## Results: lattice parameter a, density, bulk modulus and lattice parameter b for crystals of space group Immm that contain nitrogen

I used MACE with MACE-MPA-0 to calculate the lattice parameter a, density, bulk modulus and lattice parameter b of the 15 crystals of space group Immm that contain nitrogen in this table.

\begin{tabular}{lrrrr}
\hline
crystal & a (Å) & density (g/cm³) & bulk modulus (GPa) & b (Å) \\
\hline
La3Si2N3O4 & 3.6222 & 6.6 & 169.25 & 3.746 \\
LuAl2N3 & 3.0051 & 7.4 & 228.59 & 4.498 \\
Sc3Al2N5 & 3.0745 & 4.1 & 218.26 & 4.423 \\
La3Ge2N3O4 & 3.8071 & 7.1 & 156.25 & 3.884 \\
ZrHf4N5 & 3.2148 & 12.3 & 273.16 & 4.549 \\
HfTi2CN2 & 3.1074 & 8.3 & 271.60 & 4.386 \\
Sc2GaN3 & 3.1428 & 5.1 & 195.79 & 4.492 \\
Hf3CN2 & 3.2326 & 13.4 & 294.45 & 4.543 \\
GaIn2N3 & 3.2170 & 7.9 & 176.41 & 4.586 \\
Zr2MoN3 & 3.1920 & 7.6 & 248.44 & 4.528 \\
Hf3V2N5 & 3.1337 & 10.9 & 225.78 & 4.428 \\
Sc2InN3 & 3.2439 & 5.7 & 172.92 & 4.585 \\
Sc3SN2 & 3.2753 & 4.1 & 144.58 & 4.839 \\
Sc4Al3N7 & 3.0554 & 4.1 & 218.80 & 4.416 \\
La3Sn2N3O4 & 4.0806 & 7.1 & 149.75 & 4.101 \\
\hline
\end{tabular}

On the whole, the density is higher where the bulk modulus is higher. One pair that does not fit is Sc3Al2N5 (bulk modulus 218.26 GPa, density 4.1 g/cm³) and La3Sn2N3O4 (bulk modulus 149.75 GPa, density 7.1 g/cm³). The bulk modulus of Sc3Al2N5 is higher, and still its density is lower. Mean bulk modulus: 266.25 GPa for the 4 crystals that contain hafnium, 189.00 GPa for the others. ZrHf4N5 and HfTi2CN2 have nearly the same bulk modulus (273.16 GPa and 271.60 GPa) but clearly different densities: 12.3 g/cm³ and 8.3 g/cm³.